### Calculated ionisation energy and band gap of films with (010) faces

Using PBE as implemented in Quantum ESPRESSO, the ionisation energy and band gap were calculated for 9 films with (010) faces. The results are shown below.

```
crystal,crystal structure,film,ionisation energy (eV),band gap (eV)
SiGe5(010),Imm2,"18.2 Å, H-capped",4.4,0.463
Al4SbAs3(010),Cm,8.3 Å,5.2,1.032
Si7Ge(010),Cmm2,"4.7 Å, H-capped",5.1,1.070
ScGaN2(010),Pmmn,6.7 Å,4.2,1.661
HfPbS3(010),Pnma,7.6 Å,6.3,1.917
SiGeN2O(010),Cc,5.7 Å,6.4,1.972
Na2ZnGeO4(010),C2/m,6.1 Å,5.3,2.406
AlH3(010),Pnnm,11.1 Å,6.2,2.838
CaCl2(010),Pnnm,9.7 Å,7.8,5.241
```

The largest band gap in the table is that of CaCl2(010), at 5.241 eV. At the other end stands SiGe5(010), with 0.463 eV. On the whole, a higher ionisation energy goes with a larger band gap in this table. A case that runs against it is Al4SbAs3(010), whose ionisation energy of 5.2 eV exceeds the 4.2 eV of ScGaN2(010), while its band gap of 1.032 eV is smaller than the value for ScGaN2(010), 1.661 eV. Of the crystals in the table, 3 contain silicon. Their mean band gap is 1.168 eV, compared with 2.516 eV for all the others.